This table holds calculated minimum direct gap, ionisation energy, surface energy and electron affinity for 9 films that contain indium. The method was LDA, and the program was VASP 6.6.1.

```json
[
  {"crystal": "In3AsP2(11-20)", "crystal structure": "P3m1", "film": "6.3 Å", "minimum direct gap (eV)": 0.74, "ionisation energy (eV)": 5.28, "surface energy (J/m²)": 0.764, "electron affinity (eV)": 4.885},
  {"crystal": "Al2Ga2InP5(100)", "crystal structure": "Imm2", "film": "7.8 Å", "minimum direct gap (eV)": 1.49, "ionisation energy (eV)": 5.51, "surface energy (J/m²)": 0.966, "electron affinity (eV)": 4.482},
  {"crystal": "InGaZnO4(11-20)", "crystal structure": "R3m", "film": "6.6 Å", "minimum direct gap (eV)": 1.78, "ionisation energy (eV)": 6.60, "surface energy (J/m²)": 1.291, "electron affinity (eV)": 4.933},
  {"crystal": "AgInTe2(110)", "crystal structure": "I-42d", "film": "4.5 Å", "minimum direct gap (eV)": 1.57, "ionisation energy (eV)": 5.59, "surface energy (J/m²)": 0.348, "electron affinity (eV)": 4.060},
  {"crystal": "ScInO3(11-20)", "crystal structure": "R-3", "film": "10.7 Å", "minimum direct gap (eV)": 2.40, "ionisation energy (eV)": 6.90, "surface energy (J/m²)": 1.652, "electron affinity (eV)": 4.537},
  {"crystal": "InBAs2(11-20)", "crystal structure": "R3m", "film": "3.8 Å", "minimum direct gap (eV)": 1.14, "ionisation energy (eV)": 5.49, "surface energy (J/m²)": 0.320, "electron affinity (eV)": 4.380},
  {"crystal": "GaInTe2(11-20)", "crystal structure": "R-3m", "film": "4.2 Å", "minimum direct gap (eV)": 0.38, "ionisation energy (eV)": 5.36, "surface energy (J/m²)": 0.297, "electron affinity (eV)": 4.979},
  {"crystal": "GaInAsN(11-20)", "crystal structure": "R3m", "film": "3.6 Å", "minimum direct gap (eV)": 1.53, "ionisation energy (eV)": 5.44, "surface energy (J/m²)": 0.144, "electron affinity (eV)": 4.108},
  {"crystal": "Al2InSb2As(100)", "crystal structure": "I-4m2", "film": "8.6 Å", "minimum direct gap (eV)": 0.66, "ionisation energy (eV)": 4.89, "surface energy (J/m²)": 0.643, "electron affinity (eV)": 4.335}
]
```

A larger minimum direct gap tends to go with a higher ionisation energy, though not without exceptions. The tendency fails for In3AsP2(11-20) and GaInTe2(11-20): minimum direct gap 0.74 eV against 0.38 eV, ionisation energy 5.28 eV against 5.36 eV. The crystal with the larger minimum direct gap, In3AsP2(11-20), has the lower ionisation energy.